### Calculated minimum direct gap, effective electron mass and effective hole mass across crystals of three elements

For 14 crystals of three elements, the minimum direct gap, effective electron mass and effective hole mass listed here were calculated with AM05, using SIESTA. The crystal structures had been relaxed with r2SCAN before these calculations.

| crystal | structure | minimum direct gap (eV) | electron mass (mₑ) | hole mass (mₑ) |
|---|---|---|---|---|
| In2Ge3O6 | I4/mmm | 0.97 | 0.5 | 1.06 |
| Cd5SeS4 | Cm | 1.06 | 0.1 | 0.29 |
| Zn5TeSe4 | I-4m2 | 1.19 | 0.1 | 0.25 |
| Ba3In2O6 | I4/mmm | 1.46 | 0.3 | 1.17 |
| GaAlP2 | Pmc2_1 | 1.59 | 0.3 | 0.35 |
| HfZnN2 | I4_1/amd | 1.64 | 0.4 | 0.57 |
| ZrGeO4 | Pmn2_1 | 1.79 | 0.4 | 1.79 |
| AlGa4P5 | R3m | 1.83 | 0.3 | 0.23 |
| SnSiO4 | P2_1 | 2.59 | 0.6 | 4.53 |
| Sr3SeS2 | P-3m1 | 2.92 | 0.4 | 0.52 |
| LaSc3O6 | Imm2 | 3.52 | 1.7 | 1.10 |
| WSnO4 | P2_13 | 3.62 | 4.0 | 4.41 |
| LuTaO4 | P2/c | 4.33 | 1.9 | 1.94 |
| WPbO4 | P2_13 | 4.44 | 3.0 | 4.24 |

- With 4.44 eV, WPbO4 has the largest minimum direct gap in the table, and In2Ge3O6 has the smallest, at 0.97 eV.
- Where the minimum direct gap is larger, the effective electron mass is usually larger too.
- Against this tendency, AlGa4P5 has a larger minimum direct gap than In2Ge3O6 (1.83 eV against 0.97 eV) but a smaller effective electron mass (0.3 mₑ against 0.5 mₑ).